### Computed mean nearest-neighbour distance and band gap of crystals of space group P-3m1 that contain oxygen

For 9 crystals of space group P-3m1 that contain oxygen, the mean nearest-neighbour distance and band gap were calculated with r2SCAN in VASP 6.6.1 and collected in the table below.

```
crystal     mean nearest-neighbour distance (Å)  band gap (eV)
Sr3Sc2ZrO9                                 2.23           0.00
Ti3SbO2                                    2.27           0.00
Nd2O3                                      2.37           0.00
Sr3Sc2TiO9                                 2.16           0.00
MgHfIn2O6                                  2.09           1.92
SiCO4                                      1.45           2.29
Ba4Nb2O9                                   2.17           3.47
Sr4Nb2O9                                   2.12           3.51
Ca4Nb2O9                                   2.08           3.53
```

Along Ca4Nb2O9 3.53 eV, Sr4Nb2O9 3.51 eV, Ba4Nb2O9 3.47 eV, one element moved down its group while the others stayed the same, and each step lowered the band gap. Where the band gap was larger, the mean nearest-neighbour distance was mostly smaller. Not every pair followed it. Ba4Nb2O9 had a larger band gap than MgHfIn2O6 (3.47 eV against 1.92 eV), but a mean nearest-neighbour distance of 2.17 Å, which was larger than the 2.09 Å of MgHfIn2O6. Likewise, Sr4Nb2O9 had a larger band gap than SiCO4, 3.51 eV compared with 2.29 eV. Its mean nearest-neighbour distance, at 2.12 Å, was nevertheless larger than the 1.45 Å recorded for SiCO4.